## Results for films that contain phosphorus: band gap and electron affinity

Below are band gap and electron affinity for 14 films that contain phosphorus. All numbers come from our own r2SCAN calculations in VASP. We take structures that were relaxed beforehand with PBEsol, not with the method of these calculations.

| crystal | crystal structure | film | band gap (eV) | electron affinity (eV) |
|---|---|---|---|---|
| GaPO4(100) | I-4 | 9.9 Å | 3.83 | 5.05 |
| Al2PN(11-20) | P3m1 | 3.5 Å | 2.98 | 3.00 |
| Cd2PI(11-20) | R3m | 4.3 Å | 2.60 | 3.23 |
| AlPS4(100) | I-4 | 11.1 Å | 2.28 | 4.48 |
| AlGaPN(11-20) | P3m1 | 5.2 Å | 1.54 | 4.04 |
| Al2In3P5(100) | I-4m2 | 8.1 Å | 1.49 | 4.06 |
| Al4InAs2P3(100) | Imm2 | 8.0 Å | 1.44 | 4.20 |
| Al2GaIn3As3P3(010) | Cm | 12.3 Å | 1.43 | 4.03 |
| ScAlAsP(100) | Pmn2_1 | 6.1 Å | 1.10 | 3.77 |
| Cs2TiPCl(11-20) | P-6m2 | 4.3 Å | 1.03 | 1.92 |
| Na3P(0001) | P6_3/mmc | 8.8 Å | 0.91 | 1.78 |
| AgBiPI(11-20) | R3m | 8.1 Å | 0.86 | 4.20 |
| K4HgP2(11-20) | R-3m | 14.0 Å | 0.86 | 1.96 |
| In3Sb2P(10-10) | – | 12 Å, P at the surface | 0.69 | 4.42 |

GaPO4(100) has the largest electron affinity in the table, at 5.05 eV, and Na3P(0001) the smallest, at 1.78 eV. Comparing the band gap with the electron affinity across the table reveals no clear pattern.